**Table of minimum direct gaps for crystals that contain sulfur**

Calculations with LDA in PySCF gave the minimum direct gaps of 11 crystals that contain sulfur, which are collected in this table. The calculations used structures previously relaxed with PBE+D3(BJ). The mean atomic mass was taken from the formula and was not calculated.

| crystal | structure | mean atomic mass (u) | minimum direct gap (eV) |
|---|---|---|---|
| W2SeS3 | Pmm2 | 90.5 | 1.2 |
| Mo4SeS7 | Pm | 57.3 | 1.3 |
| W2SeS3 | Pm | 90.5 | 1.3 |
| SnSeS | C2/m | 76.6 | 0.9 |
| SnSeS | P2/m | 76.6 | 0.8 |
| HfPtSe2S2 | Pm | 99.3 | 0.6 |
| Mo2TeS3 | P2_1/m | 69.3 | 1.2 |
| Bi2SI2O | P-4m2 | 120.0 | 1.4 |
| PtSnS4 | P-3m1 | 73.7 | 1.2 |
| Hf2SeS3 | P3m1 | 88.7 | 1.1 |
| Sn2Se3S | Pm | 84.4 | 0.6 |

Sorting the crystals by mean atomic mass did not bring the minimum direct gaps into any clear order. Splitting the table into the 8 crystals that contain selenium and the rest gave mean minimum direct gaps of 1.0 eV and 1.3 eV.